Density and maximum atomic spin moment for a set of crystals of space group Pmm2

This table covers 11 crystals of space group Pmm2. For each, it gives the density and maximum atomic spin moment, calculated with PBE in VASP 6.6.1.

```
crystal       density (g/cm³)  max. spin moment of an atom (μB)
FeCo3Pt3Mo              14.14                              3.11
Fe2CoNiPt3Rh            14.07                              3.09
FeCoNi3Pt3              13.97                              3.05
FeNiPdPt                12.66                              3.15
Fe3CoNi5Pt3             12.26                              3.00
CoAg2Au                 12.03                              1.85
MnCoCu3Pd3               9.54                              3.92
Zr2HfMoO8                7.34                              1.72
ZrCo3Si4                 6.08                              0.25
Ti6Al7Co3                4.60                              0.34
KTiSO                    2.50                              0.81
```

In most cases, a larger maximum atomic spin moment goes with a higher density. MnCoCu3Pd3 and FeCoNi3Pt3 go against this trend. The maximum atomic spin moment of MnCoCu3Pd3 is larger (3.92 μB against 3.05 μB). Yet its density is lower: 9.54 g/cm³ against 13.97 g/cm³. The highest density in the table belongs to FeCo3Pt3Mo (14.14 g/cm³). The lowest density belongs to KTiSO (2.50 g/cm³).